The following table contains calculated density of states near the Fermi level, formation energy and volume per atom for 10 crystals that contain molybdenum. The calculations used r2SCAN+SOC as implemented in the unnamed plane-wave code. The mean atomic mass is determined by the formula and requires no calculation.

```json
[
  {"crystal": "Ti3MoN4 (Pmmm)", "mean atomic mass (u)": 37, "DOS within 0.2 eV of the Fermi level (states/eV per atom)": 0.494, "formation energy (eV/atom)": -1.52, "volume per atom (Å³)": 9.6},
  {"crystal": "TaMoN2 (P6_3/mmc)", "mean atomic mass (u)": 76, "DOS within 0.2 eV of the Fermi level (states/eV per atom)": 0.249, "formation energy (eV/atom)": -0.89, "volume per atom (Å³)": 10.4},
  {"crystal": "VMo3N4 (P-3m1)", "mean atomic mass (u)": 49, "DOS within 0.2 eV of the Fermi level (states/eV per atom)": 0.405, "formation energy (eV/atom)": -0.69, "volume per atom (Å³)": 9.7},
  {"crystal": "VMoN (Imma)", "mean atomic mass (u)": 54, "DOS within 0.2 eV of the Fermi level (states/eV per atom)": 0.459, "formation energy (eV/atom)": -0.68, "volume per atom (Å³)": 11.2},
  {"crystal": "Mo2P3 (P-6m2)", "mean atomic mass (u)": 57, "DOS within 0.2 eV of the Fermi level (states/eV per atom)": 0.198, "formation energy (eV/atom)": -0.61, "volume per atom (Å³)": 15.6},
  {"crystal": "ZrMo2CN2 (P3m1)", "mean atomic mass (u)": 54, "DOS within 0.2 eV of the Fermi level (states/eV per atom)": 0.482, "formation energy (eV/atom)": -0.59, "volume per atom (Å³)": 10.9},
  {"crystal": "W2MoSi6 (C2/m)", "mean atomic mass (u)": 70, "DOS within 0.2 eV of the Fermi level (states/eV per atom)": 0.071, "formation energy (eV/atom)": -0.35, "volume per atom (Å³)": 13.4},
  {"crystal": "TiTaMo4 (Cmmm)", "mean atomic mass (u)": 102, "DOS within 0.2 eV of the Fermi level (states/eV per atom)": 0.560, "formation energy (eV/atom)": -0.18, "volume per atom (Å³)": 16.0},
  {"crystal": "VMo2 (I4/mmm)", "mean atomic mass (u)": 81, "DOS within 0.2 eV of the Fermi level (states/eV per atom)": 0.482, "formation energy (eV/atom)": -0.13, "volume per atom (Å³)": 14.8},
  {"crystal": "AgPtW3Mo3 (Pmmm)", "mean atomic mass (u)": 143, "DOS within 0.2 eV of the Fermi level (states/eV per atom)": 0.636, "formation energy (eV/atom)": 0.26, "volume per atom (Å³)": 15.6}
]
```

A larger volume per atom tends to accompany a higher formation energy, though not in every case. Although Mo2P3 has a larger volume per atom than W2MoSi6 (15.6 Å³ and 13.4 Å³), its formation energy of -0.61 eV/atom is lower than the -0.35 eV/atom of W2MoSi6. The highest and lowest values of the formation energy are those of AgPtW3Mo3 (0.26 eV/atom) and Ti3MoN4 (-1.52 eV/atom).